### Maximum atomic spin moment and maximum gap near the Fermi level for a set of point defects in crystals that contain oxygen

The following table collects the calculated maximum atomic spin moment and maximum gap near the Fermi level of 12 point defects in crystals that contain oxygen. The calculations were carried out in CP2K 2026.2 at the LDA level. Structural relaxation preceded the calculations and was carried out with PBE.

```
crystal	crystal structure	defect	max. spin moment of an atom (μB)	max. gap near the Fermi level (eV)
AlGaO3	R-3	7.14% Zn	0.128	3.2
AlGa3O6	R3	Ga vacancy (site 1 of 3), cell of 39 atoms	0.500	2.6
Sc2GaInO6	R3	Cd-doped, cell of 40 atoms	0.123	2.6
ScBO3	R-3c	Ge-doped, cell of 30 atoms	0.574	2.4
TiO2	Pnnm	12.5% H, −1.5% biaxial strain in the (100) plane	0.401	1.9
Mg2TiGeO6	R3	Bi-doped, cell of 40 atoms	0.203	1.3
ScCrO3	R3c	Sc-on-Cr antisite, cell of 40 atoms	2.961	1.2
MgTi2MnO6	R3	Ti-on-Mn antisite, cell of 40 atoms	4.583	0.9
FeBO3	R-3c	Mg-doped, cell of 40 atoms	4.017	0.5
BiFeO3	R3c	F interstitial, cell of 31 atoms	3.915	0.4
Na2FeO4	Cmcm	8.33% Mg	1.257	0.4
MgNiO2	R-3m	O vacancy, cell of 27 atoms	1.497	0.3
```

The maximum atomic spin moment and the maximum gap near the Fermi level tend to move in opposite directions across the table. An exception is the Ti-on-Mn antisite in MgTi2MnO6 compared with the O vacancy in MgNiO2. Although the Ti-on-Mn antisite in MgTi2MnO6 has the larger maximum atomic spin moment, 4.583 μB against 1.497 μB, its maximum gap near the Fermi level of 0.9 eV is larger than the 0.3 eV of the O vacancy in MgNiO2. With respect to the maximum gap near the Fermi level, the extremes are AlGaO3 with 7.14% Zn at 3.2 eV and the O vacancy in MgNiO2 at 0.3 eV.